A table of point defects in crystals that contain aluminium with distance to the site's neighbours and change in volume per atom

So we have 10 point defects in crystals that contain aluminium. For each, the table shows the distance to the site's neighbours and change in volume per atom, calculated with PET-MAD-S 1.6. The code was UPET 0.3.1.

```
crystal       crystal structure                      defect  mean distance to neighbours (Å)  change in volume (%)
NbAlMo2                    Ama2                    12.5% Ti                            2.914                 −0.41
TaAl3                    I4/mmm                      20% Zr                            2.862                  2.02
Ti2Al9W                  P4/mmm  Si-doped, cell of 24 atoms                            2.792                 −0.72
Al3Cu4                     R-3m                    16.7% Ge                            2.743                  1.22
Al2Ga3Sb3As2                R3m                    11.1% Ge                            2.648                  0.18
AlB2Sb3                    Imm2  Ge-doped, cell of 30 atoms                            2.614                  3.35
AlIn4P5                     I-4  As-doped, cell of 30 atoms                            2.609                  0.66
Al3Ga3Sb4As2                 Cm                    12.5% Sn                            2.589                  0.11
YSc2Al2N5                   R3m                     6.67% C                            2.296                  0.64
AlGa3O6                      R3  Si-doped, cell of 40 atoms                            1.823                 −0.49
```

The change in volume per atom doesn't tell you much about the distance to the site's neighbours here. They aren't related in any clear way. For the change in volume per atom, the two ends are Ge-doped AlB2Sb3 at 3.35 % and Si-doped Ti2Al9W at −0.72 %.